### Log entry, crystals that contain germanium: maximum zone-centre phonon frequency without LO shift and minimum optical phonon frequency

Below are calculated maximum zone-centre phonon frequency without LO shift and minimum optical phonon frequency for 12 crystals that contain germanium. The method throughout is MACE-MPA-0, and the code is MACE. Unlike the other columns, the mean atomic mass is simply worked out from the formula.

```
crystal      structure  max. phonon at Γ, no LO shift (cm⁻¹)  min. optical phonon at Γ (cm⁻¹)  mean atomic mass (u)
MoSiGe          Pmn2_1                                   343                              115                    66
Ti2SiGe         P4/mmm                                   340                              105                    49
HfGeO4          I4_1md                                   798                               86                    53
CoPd3SiGe3          Pm                                   274                               83                    78
PtIr3Si2Ge2       Amm2                                   289                               57                   122
Zn4GeS6             Cc                                   435                               53                    48
GeSn3C2             Cm                                   498                               51                    75
GePb          wurtzite                                   161                               29                   140
GeTe4C              Cc                                   386                               14                    99
TiGeO4           F-43m                                   934                              −74                    31
Ge2Bi2Se5           Cm                                   180                              −86                   106
Ti2Ge3SnO9      P4/mmm                                   840                             −258                    38
```

The maximum zone-centre phonon frequency without LO shift ranges from 161 cm⁻¹ for GePb up to 934 cm⁻¹ for TiGeO4. Crystals with a higher maximum zone-centre phonon frequency without LO shift tend to have a lower mean atomic mass, though this is a tendency and not a strict rule. Take GeSn3C2 (maximum zone-centre phonon frequency without LO shift 498 cm⁻¹, mean atomic mass 75 u) and Ti2SiGe (maximum zone-centre phonon frequency without LO shift 340 cm⁻¹, mean atomic mass 49 u). The first has the higher maximum zone-centre phonon frequency without LO shift, but its mean atomic mass is higher, which goes against the trend. We see the same kind of break with HfGeO4 and Zn4GeS6 too. For maximum zone-centre phonon frequency without LO shift, HfGeO4 has 798 cm⁻¹ and Zn4GeS6 has 435 cm⁻¹, so the maximum zone-centre phonon frequency without LO shift of HfGeO4 is higher. For mean atomic mass, however, HfGeO4 has 53 u and Zn4GeS6 has 48 u, which means the mean atomic mass of HfGeO4 is higher. Split the table in two: the 3 crystals that contain oxygen average 857 cm⁻¹ in maximum zone-centre phonon frequency without LO shift, and the rest average 323 cm⁻¹. The table lists imaginary phonon frequencies as negative values. Where one occurs, the structure cannot be taken as stable in the form given.